# Calculated electron affinity and band gap of films with (010) faces

The 8 films with (010) faces in the table below were treated with LDA in CP2K, and their calculated electron affinity and band gap are listed. The structures were not relaxed in this step but had already been optimised with PBE.

```
crystal              crystal structure                    film  electron affinity (eV)  band gap (eV)
AlGaInBSb4(010)                     Cm                  10.7 Å                   4.276           0.61
In2Te2S(010)                        Cm                   4.3 Å                   4.022           1.47
Al3Ga3Bi2SbAs3(010)                 Cm                   6.4 Å                   4.761           0.19
GeSnN2(010)                       Ima2                  11.7 Å                   4.133           0.71
ScGaN2(010)                       Pmmn                   4.5 Å                   2.754           1.76
ScAl3N4(010)                        Cm                   4.8 Å                   3.114           1.92
Cd5Te3Se2(010)                      Cm                   4.6 Å                   3.802           1.96
AlGa2Sb2As(010)                      –  9 Å, As at the surface                   4.060           0.72
```

A larger band gap is, on the whole, accompanied by a smaller electron affinity. Cd5Te3Se2(010) and ScGaN2(010) depart from this pattern: with 1.96 eV against 1.76 eV, Cd5Te3Se2(010) has the larger band gap, yet its electron affinity of 3.802 eV is larger than the 2.754 eV found for ScGaN2(010). Averaged over the 3 crystals that contain nitrogen, the electron affinity is 3.334 eV. For the other crystals the mean is 4.184 eV.